## Calculated values of band gaps for crystals of three elements

The table collects the calculated band gaps of 14 crystals of three elements, obtained with PBE+D3(BJ) as implemented in GPAW. The geometries used here had been obtained beforehand by relaxation with PBEsol. The mean atomic mass is not a result of the calculations but follows directly from the chemical formula.

```
crystal,band gap (eV),mean atomic mass (u)
SiP2O7 (P6_3/m),6.102,20.2
MgAl2O4 (Cmcm),5.192,20.3
AlAsO4 (P3_221),4.022,27.7
AlIn3O6 (Cm),1.635,46.7
Al5InN6 (P3m1),1.478,27.8
Ga5As2P3 (Cm),1.327,59.1
Ga3AsP2 (P3m1),1.310,57.7
SrSn2O3 (P2_1/m),1.209,62.2
MgZn4O5 (P6_3mc),1.094,36.6
GaInSb2 (P-4m2),0.000,107.0
SrAl2Si2 (P-3m1),0.000,39.6
Ga2SbAs (R3m),0.000,84.0
MgHgS2 (P4/mmm),0.000,72.3
InBP2 (R3m),0.000,46.9
```

Across the table, a larger band gap mostly coincides with a lower mean atomic mass. One deviation is seen for Ga5As2P3 compared with SrAl2Si2: the band gap is larger for Ga5As2P3 (1.327 eV) than for SrAl2Si2 (0.000 eV), whereas the mean atomic mass of Ga5As2P3 (59.1 u) is higher than that of SrAl2Si2 (39.6 u). For the remaining crystals the mean band gap is 0.514 eV, whereas for the 6 crystals that contain oxygen it is 3.209 eV.